## Point defects in crystals that contain tellurium: maximum gap near the Fermi level and maximum atomic spin moment

Below are the maximum gap near the Fermi level and maximum atomic spin moment of 6 point defects in crystals that contain tellurium. None of these values is measured: each was calculated with PBEsol, using SIESTA 5.4.2. The geometries come from an earlier relaxation with PBE.

```json
[
  {"crystal": "Mg3MnTe4", "crystal structure": "P-4m2", "defect": "Sb-doped, cell of 32 atoms", "max. gap near the Fermi level (eV)": 0.24, "max. spin moment of an atom (μB)": 4.51},
  {"crystal": "MgMnTe2", "crystal structure": "P-4m2", "defect": "Ag-doped, cell of 32 atoms", "max. gap near the Fermi level (eV)": 1.16, "max. spin moment of an atom (μB)": 4.33},
  {"crystal": "WTe2", "crystal structure": "–", "defect": "8.33% In, sheet", "max. gap near the Fermi level (eV)": 0.26, "max. spin moment of an atom (μB)": 0.12},
  {"crystal": "Ga2CdTe4", "crystal structure": "I-4", "defect": "Te-on-Ga antisite (site 2 of 2), cell of 35 atoms", "max. gap near the Fermi level (eV)": 0.53, "max. spin moment of an atom (μB)": 0.37},
  {"crystal": "Zn4TeSe3", "crystal structure": "P-43m", "defect": "In-doped, cell of 32 atoms", "max. gap near the Fermi level (eV)": 0.64, "max. spin moment of an atom (μB)": 0.25},
  {"crystal": "CrGeTe3", "crystal structure": "–", "defect": "Sc-doped, sheet, cell of 30 atoms", "max. gap near the Fermi level (eV)": 0.40, "max. spin moment of an atom (μB)": 3.37}
]
```

No clear trend links the maximum gap near the Fermi level to the maximum atomic spin moment in these results. At the top of the range for maximum gap near the Fermi level is Ag-doped MgMnTe2, with 1.16 eV. At the bottom is Sb-doped Mg3MnTe4, with 0.24 eV.